Below are 11 crystals of space group P6/mmm with their product of resistivity and mean free path, c-axis Drude plasma energy and density, all calculated with PBE using VASP 6.6.1.

```
crystal  resistivity × mean free path (×10⁻¹⁶ Ω m²)  c-axis Drude plasma energy (eV)  density (g/cm³)
BaLi2                                         21.24                             2.80            2.224
SrGa2                                         20.59                             2.82            4.774
BaRu2                                         14.00                             2.78            7.218
TiGa2                                         12.15                             4.60            6.491
YB2                                           11.52                             4.77            5.062
LuB2                                          10.54                             5.59            9.708
ScB2                                           9.99                             5.29            3.660
ZrP2                                           6.87                             6.41            5.150
CrB2                                           6.28                             6.28            5.315
Al                                             4.93                            11.94            2.612
TaC2                                           4.59                             9.59           12.295
```

As a tendency, the c-axis Drude plasma energy is lower where the product of resistivity and mean free path is larger. An exception: BaLi2 has a larger product of resistivity and mean free path than BaRu2 (21.24 ×10⁻¹⁶ Ω m² against 14.00 ×10⁻¹⁶ Ω m²), and still its c-axis Drude plasma energy of 2.80 eV is higher than that of BaRu2, 2.78 eV.